The defect formation energy and gap between filled and empty levels of hafnium vacancies

The table below collects the defect formation energy and gap between filled and empty levels of 8 hafnium vacancies, all of them calculated with PBE in CP2K.

<table>
<tr><th>crystal</th><th>crystal structure</th><th>defect</th><th>defect formation energy (eV)</th><th>gap between filled and empty levels (eV)</th></tr>
<tr><td>Li2HfWO6</td><td>R3</td><td>Hf vacancy, cell of 39 atoms</td><td>15.81</td><td>0.00</td></tr>
<tr><td>HfSiC2</td><td>P3m1</td><td>Hf vacancy (site 3 of 3), cell of 35 atoms</td><td>7.98</td><td>0.00</td></tr>
<tr><td>HfTiS4</td><td>Pc</td><td>Hf vacancy, cell of 23 atoms</td><td>7.03</td><td>0.00</td></tr>
<tr><td>Hf2Sn2SeS7</td><td>Cm</td><td>Hf vacancy, cell of 23 atoms</td><td>6.04</td><td>0.07</td></tr>
<tr><td>Hf2SiSnO8</td><td>I-4m2</td><td>Hf vacancy (8-fold site), cell of 23 atoms</td><td>17.43</td><td>0.85</td></tr>
<tr><td>Hf3TeS5</td><td>–</td><td>Hf vacancy (6-fold site), sheet, cell of 26 atoms</td><td>6.18</td><td>0.90</td></tr>
<tr><td>Hf3N4</td><td>I-43d</td><td>Hf vacancy, cell of 27 atoms</td><td>2.61</td><td>1.37</td></tr>
<tr><td>HfS2</td><td>–</td><td>Hf vacancy, sheet, cell of 35 atoms</td><td>2.68</td><td>1.42</td></tr>
</table>

Comparing the gap between filled and empty levels with the defect formation energy, one finds that a larger gap between filled and empty levels goes with a lower defect formation energy in most of the table. A departure from this tendency is seen for the Hf vacancy in Hf2SiSnO8 and the Hf vacancy in HfTiS4. Of the two, the Hf vacancy in Hf2SiSnO8 has the larger gap between filled and empty levels, 0.85 eV compared with 0.00 eV, whereas its defect formation energy, 17.43 eV, is higher than the 7.03 eV of the Hf vacancy in HfTiS4.

The energies of the defects, all of them neutral, are stated for atoms exchanged with the pure elements.